### Table of density and Fermi velocity: crystals that contain arsenic

The following 6 crystals that contain arsenic were calculated with PBE in VASP 6.6.1, and the table reports their density and Fermi velocity.

| crystal | structure | density (g/cm³) | mean Fermi velocity (×10⁵ m/s) |
|---|---|---|---|
| FeRhBiAs | P3m1 | 10.0 | 2.945 |
| ScAlAs2 | P4/mmm | 4.6 | 5.747 |
| TaAs | zinc blende | 8.7 | 2.784 |
| LuYBiAs | R3m | 8.4 | 6.594 |
| HgGeBiAs | R3m | 7.3 | 3.442 |
| BAs | rock salt | 5.8 | 12.205 |

The density is highest for FeRhBiAs and lowest for ScAlAs2, with values of 10.0 g/cm³ and 4.6 g/cm³ respectively. In general, the Fermi velocity falls as the density rises, though not in every case. The trend does not hold for FeRhBiAs and TaAs. Although the density of FeRhBiAs is higher (10.0 g/cm³ compared with 8.7 g/cm³), its Fermi velocity of 2.945 ×10⁵ m/s is higher than the 2.784 ×10⁵ m/s of TaAs.